Calculated volume per atom, formation energy and density for crystals of space group I4/mmm

The table lists the volume per atom, formation energy and density of 10 crystals of space group I4/mmm, all calculated with MACE-MPA-0 in MACE.

| crystal | volume per atom (Å³) | formation energy (eV/atom) | density (g/cm³) |
|---|---|---|---|
| BaBe2P2 | 18.54 | -0.702 | 3.9 |
| SrSe2 | 31.80 | -1.230 | 4.3 |
| LiCu2P2 | 14.56 | -0.326 | 4.5 |
| TiSi2O6 | 8.19 | -2.157 | 4.5 |
| NbSb5O6 | 16.76 | -0.957 | 6.6 |
| ZrRu2N3 | 11.28 | -0.231 | 8.2 |
| HfCo2Si2 | 13.49 | -0.760 | 8.7 |
| Zn2Ni5Cu | 11.60 | -0.106 | 8.7 |
| Pb4As | 29.75 | 0.050 | 10.1 |
| CuPt2 | 14.46 | -0.104 | 17.4 |

Crystals with a higher density mostly have a higher formation energy as well. TiSi2O6 and BaBe2P2 break the tendency. The density is higher for TiSi2O6 (4.5 g/cm³, against 3.9 g/cm³), while the formation energy is lower for TiSi2O6 (-2.157 eV/atom, against -0.702 eV/atom). Likewise, HfCo2Si2 has a higher density than LiCu2P2 (8.7 g/cm³ against 4.5 g/cm³), and still its formation energy of -0.760 eV/atom is lower than the -0.326 eV/atom we compute for LiCu2P2.